# Crystals that contain selenium: Fermi velocity, mean nearest-neighbour distance and density of states near the Fermi level

Below are Fermi velocity, mean nearest-neighbour distance and density of states near the Fermi level of 10 crystals that contain selenium, calculated with rVV10 using the unnamed plane-wave code.

| crystal | structure | mean Fermi velocity (×10⁵ m/s) | mean nearest-neighbour distance (Å) | DOS within 0.2 eV of the Fermi level (states/eV per atom) |
|---|---|---|---|---|
| CdSnTeSe | R3m | 4.591 | 3.00 | 0.1 |
| ZrSe2 | fluorite | 2.627 | 2.88 | 0.7 |
| CdPbSe2 | P4mm | 5.246 | 2.82 | 0.2 |
| CdSnSe2 | P4mm | 4.587 | 2.80 | 0.2 |
| TaSe2 | CdI2 type | 4.893 | 2.63 | 0.6 |
| TiSe2 | P-3m1 | 3.465 | 2.58 | 0.3 |
| TaSeS | R3m | 2.531 | 2.54 | 0.8 |
| CrSe2 | P-3m1 | 3.675 | 2.51 | 0.6 |
| CoCuSe2 | P-4m2 | 2.516 | 2.42 | 1.1 |
| Se2C | CdI2 type | 5.271 | 2.30 | 0.7 |

Crystals with a larger mean nearest-neighbour distance mostly have a lower density of states near the Fermi level. ZrSe2 breaks the pattern relative to TiSe2, with a larger mean nearest-neighbour distance (2.88 Å vs 2.58 Å) but a higher density of states near the Fermi level (0.7 states/eV per atom vs 0.3 states/eV per atom). The density of states near the Fermi level ranges from 0.1 states/eV per atom for CdSnTeSe to 1.1 states/eV per atom for CoCuSe2.